The table lists 16 films with (10-11) faces with their work function and density of states near the Fermi level, calculated with r2SCAN in VASP.

```
crystal	crystal structure	film	work function (eV)	DOS within 0.2 eV of the Fermi level (states/eV per atom)
Pt3Ru2(10-11)	R-3m	4.7 Å	5.2	1.469
MoB2(10-11)	P6/mmm	6.1 Å	4.7	0.364
MgB2(10-11)	P6/mmm	12.7 Å	3.5	0.222
TaVB4(10-11)	–	8 Å, Ta at the surface	4.3	0.280
LaAu2(10-11)	P6/mmm	10.8 Å	3.2	0.739
FeSn(10-11)	P6/mmm	5.2 Å	4.6	0.684
Ag2Pd7(10-11)	P-31m	10.6 Å	4.8	1.389
Mo2O3(10-11)	R-3c	9.7 Å	3.9	0.330
Ta6Nb(10-11)	R-3	8.2 Å	4.0	1.199
VB2(10-11)	P6/mmm	3.9 Å	4.8	0.325
Ag(10-11)	R-3m	9.8 Å	4.4	0.263
Ba2N(10-11)	R-3m	13.4 Å	2.0	0.457
Ti(10-11)	hcp	15.4 Å	3.9	1.334
BaSi2(10-11)	P6/mmm	17.3 Å	3.1	0.336
Sb3Te2(10-11)	R-3m	10.9 Å	4.9	0.277
AlAg4(10-11)	R-3m	10.0 Å	4.1	0.285
```

The density of states near the Fermi level does not follow the work function in any clear way here. The work function ranges from 2.0 eV for Ba2N(10-11) to 5.2 eV for Pt3Ru2(10-11).